## Calculated band gap and mean nearest-neighbour distance for films that contain chlorine

The table lists band gap and mean nearest-neighbour distance for 9 films that contain chlorine. We compute every value with PBEsol, running GPAW 26.7.0.

| crystal | crystal structure | film | band gap (eV) | mean nearest-neighbour distance (Å) |
|---|---|---|---|---|
| Cs2WBr2Cl4(110) | – | 7 Å, Br at the surface | 0.000 | 2.647 |
| GeSnPCl(11-20) | R3m | 5.9 Å | 0.347 | 2.476 |
| CsRbCl2(10-10) | P-3m1 | 8.0 Å | 4.564 | 3.198 |
| KNa2Cl3(010) | Immm | 14.8 Å | 4.949 | 2.832 |
| Bi4PClO4(010) | C2/m | 5.7 Å | 0.000 | 2.313 |
| Li3ICl2(100) | I4/mmm | 3.9 Å | 3.515 | 2.446 |
| AgAuCl2(001) | – | 11 Å, Au at the surface | 0.000 | 2.724 |
| RbKCl2(11-20) | R-3m | 6.8 Å | 4.114 | 3.108 |
| CsKCl2(110) | – | 9 Å, Cs at the surface | 3.988 | 3.097 |

- The mean nearest-neighbour distance runs from 2.313 Å for Bi4PClO4(010) up to 3.198 Å for CsRbCl2(10-10).
- Mean nearest-neighbour distance and band gap tend to move together here: a larger mean nearest-neighbour distance usually comes with a larger band gap.
- Compare AgAuCl2(001) with Li3ICl2(100). With 2.724 Å against 2.446 Å, AgAuCl2(001) has the larger mean nearest-neighbour distance, yet its band gap of 0.000 eV comes out smaller than the 3.515 eV we find for Li3ICl2(100).
- Another pair that doesn't fit is RbKCl2(11-20) and KNa2Cl3(010). If you put their numbers side by side, the mean nearest-neighbour distance is 3.108 Å for RbKCl2(11-20) and 2.832 Å for KNa2Cl3(010), so RbKCl2(11-20) has the larger mean nearest-neighbour distance. The band gap, though, is 4.114 eV for RbKCl2(11-20) and 4.949 eV for KNa2Cl3(010), which makes it smaller for RbKCl2(11-20).
- GeSnPCl(11-20) and Li3ICl2(100) have almost the same mean nearest-neighbour distance, 2.476 Å and 2.446 Å, but their band gap differs clearly: 0.347 eV against 3.515 eV.